How crystals that contain nickel compare in volume per atom, net spin moment per atom and formation energy

Calculations with PBE in VASP 6.6.1 supply the volume per atom, net spin moment per atom and formation energy of 8 crystals that contain nickel, which the following table sets side by side. One column, the mean atomic mass, stands apart: the formula determines it, not the calculations.

```
crystal             volume per atom (Å³)  net moment per atom (μB)  mean atomic mass (u)  formation energy (eV/atom)
Nb9Ni4Ge (I4/mcm)                  15.87                      0.00                 81.68                      −0.214
FeCo3Ni3Pt (P4mm)                  11.67                      1.27                 75.48                      −0.048
ZrMnNi (Amm2)                      14.30                      0.00                 68.29                      −0.293
HfNi4P2 (P4_2/mnm)                 12.15                      0.00                 67.89                      −0.778
HfAl3Ni12 (P4/mmm)                 11.64                      0.12                 60.23                      −0.456
YNi2AsC (Cmcm)                     14.02                      0.00                 58.65                      −0.427
MnFe2Co8Ni (Cmm2)                  11.19                      1.79                 58.07                       0.040
Mg16Al12Ni (R3m)                   19.54                      0.00                 26.60                      −0.031
```

Crystals with a larger volume per atom mostly have a smaller net spin moment per atom. With a volume per atom of 11.67 Å³, FeCo3Ni3Pt outranks HfAl3Ni12 at 11.64 Å³. Its net spin moment per atom, however, comes out larger: 1.27 μB for FeCo3Ni3Pt against 0.12 μB for HfAl3Ni12.